The table below lists the volume per atom and density of 10 crystals that contain scandium, all calculated with PET-MAD-S 1.6 in UPET 0.3.1.

```
crystal,structure,volume per atom (Å³),density (g/cm³)
ScTaInC,P-3m1,16.810,8.7
ScOs2,P6_3/mmc,16.469,14.3
ScTi4TaGa8,C2/m,16.292,7.1
YScGa2N4,P3m1,13.783,5.0
Sc5GaN6,Amm2,12.956,4.0
YScIn2N4,Cm,12.759,6.8
YSc2InN4,P4mm,12.581,5.8
YSc3AlN5,Imm2,11.481,4.6
Sc4AlN5,R-3m,10.649,4.3
ScAl2GaO6,P-3m1,9.943,4.4
```

Crystals with a higher density mostly had a larger volume per atom as well. One case ran the other way: YSc3AlN5, with the higher density (4.6 g/cm³ against 4.0 g/cm³ for Sc5GaN6), had a volume per atom of 11.481 Å³, smaller than the 12.956 Å³ of Sc5GaN6. Density is mean atomic mass over volume per atom. In units of u and Å³ this ratio, multiplied by 1.6605, gives the density in g/cm³.